# Density and mean nearest-neighbour distance of crystals of space group C2/c

Here we turn to 13 crystals of space group C2/c. Their density and mean nearest-neighbour distance, as calculated with r2SCAN+D3(BJ) in the unnamed code, are listed in the table that follows.

| crystal | density (g/cm³) | mean nearest-neighbour distance (Å) |
|---|---|---|
| Ta2S5 | 5.889 | 2.3100 |
| CF4 | 2.312 | 1.3239 |
| V2O5 | 4.281 | 1.6886 |
| H4C4NO | 1.522 | 1.1166 |
| SiTe2 | 4.512 | 2.5219 |
| SiF4 | 2.547 | 1.5609 |
| V2S5 | 3.455 | 2.1363 |
| CI4 | 4.478 | 2.1775 |
| FeC5O5 | 1.966 | 1.2009 |
| Na2Al3AgO6 | 4.722 | 2.0246 |
| HgH3CSO3 | 4.422 | 1.3839 |
| CBr4 | 3.697 | 1.9445 |
| ScTaO4 | 7.370 | 1.9354 |

The density is highest for ScTaO4, where it reaches 7.370 g/cm³, and lowest for H4C4NO, where it comes to 1.522 g/cm³. In most cases, a crystal with a higher density also has a larger mean nearest-neighbour distance, though this should be read as a tendency rather than a strict rule. ScTaO4 is one case that doesn't fit. Its density of 7.370 g/cm³ is higher than the 4.478 g/cm³ of CI4. Its mean nearest-neighbour distance of 1.9354 Å is smaller than the 2.1775 Å of CI4. Averaging over the 6 crystals that contain carbon, we obtain a density of 3.066 g/cm³, whereas the rest of the table gives 4.682 g/cm³.